For this report, 18 crystals that contain silicon were studied. Their minimum direct gap and density, as calculated with HSE06+D3 in VASP, are shown in the table.

```
crystal          structure  minimum direct gap (eV)  density (g/cm³)
SiH3F               P2_1/c                     7.64              1.2
YSiTe3               P-31m                     1.73              4.9
SiH22C16Br6N2F2        P-1                     3.64              2.2
SiS                 Cmc2_1                     0.95              2.2
SiS2                P2_1/c                     4.53              2.1
SiSe2            CdI2 type                     1.90              4.8
SiTe2               P2_1/c                     2.04              4.5
SiSbTe3                R-3                     1.02              5.5
InSiTe3              P-31m                     1.32              5.6
SiI3                   R-3                     4.03              3.7
AlSiPS                P3m1                     2.87              2.3
SiS2             CdI2 type                     2.91              2.8
SiF4                  C2/c                    10.30              2.3
SiH9C3Cl            P2_1/m                     7.24              1.2
ScSiTe3              P-31m                     1.67              4.9
ScSiS3               P-31m                     1.99              2.6
Al2Si4O11              P-1                     6.15              2.6
SiBiTe3                R-3                     1.34              6.1
```

Looking at the minimum direct gap, the two ends of the range are SiF4 with 10.30 eV and SiS with 0.95 eV. The minimum direct gap and the density tend to move in opposite directions, so a larger minimum direct gap usually comes with a lower density. SiTe2 and SiS go against this tendency. SiTe2 has the larger minimum direct gap of the two (2.04 eV against 0.95 eV), but its density (4.5 g/cm³) is higher than that of SiS (2.2 g/cm³).